# Densities of states near the Fermi level of crystals of space group C222

We calculate the densities of states near the Fermi level of 15 crystals of space group C222. We use PBE and run the calculations in FLEUR MaX-R8.1. The table below shows the results. Before these calculations we relax all structures with PBEsol. Mean atomic mass is a property of the formula. It is not an output of the calculations.

| crystal | mean atomic mass (u) | DOS within 0.2 eV of the Fermi level (states/eV per atom) |
|---|---|---|
| HfTa2Si6 | 78.77 | 0.21 |
| TiTa2Si6 | 64.25 | 0.23 |
| Ta2WSi6 | 79.36 | 0.29 |
| Mg3Cu5 | 48.83 | 0.31 |
| AuPdSn8 | 125.31 | 0.38 |
| TiMo2Si6 | 45.36 | 0.38 |
| AgPdSn8 | 116.40 | 0.39 |
| Ta2NbGe6 | 98.95 | 0.40 |
| In8CdNi | 108.97 | 0.43 |
| In8AuPd | 122.20 | 0.44 |
| In8CdAu | 122.79 | 0.45 |
| AgAuSn8 | 125.45 | 0.46 |
| AuPdSn4Sb4 | 126.53 | 0.48 |
| Ga4CdNiBi4 | 128.59 | 0.51 |
| AuPdBi8 | 197.52 | 0.58 |

The density of states near the Fermi level ranges from 0.21 states/eV per atom for HfTa2Si6 to 0.58 states/eV per atom for AuPdBi8. The mean atomic mass and the density of states near the Fermi level tend to rise together. A higher mean atomic mass usually goes with a higher density of states near the Fermi level. An exception is AuPdSn8 against In8CdNi: AuPdSn8 has the higher mean atomic mass of the two (125.31 u against 108.97 u), yet its density of states near the Fermi level of 0.38 states/eV per atom is lower than that of In8CdNi (0.43 states/eV per atom).